### Computed elastic constant C11 and lattice parameter a for crystals with the half-Heusler structure that contain lead

For 6 crystals with the half-Heusler structure that contain lead, elastic constant C11 and lattice parameter a were calculated with PET-OMAD-S, using UPET. The results are tabulated below.

| crystal | C11 (GPa) | a (Å) |
|---|---|---|
| YCdPb | 39 | 6.943 |
| YZnPb | 82 | 6.660 |
| YAuPb | 110 | 6.738 |
| HfPdPb | 163 | 6.366 |
| YGaPb | 54 | 6.855 |
| NbRhPb | 206 | 6.213 |

Crystals with a larger lattice parameter a mostly have a lower elastic constant C11. YAuPb and YZnPb break the pattern. Lattice parameter a: 6.738 Å for YAuPb, 6.660 Å for YZnPb. Elastic constant C11: 110 GPa for YAuPb, 82 GPa for YZnPb, so the elastic constant C11 of YAuPb is higher. Of all entries, YCdPb shows the largest lattice parameter a (6.943 Å) and NbRhPb the smallest (6.213 Å).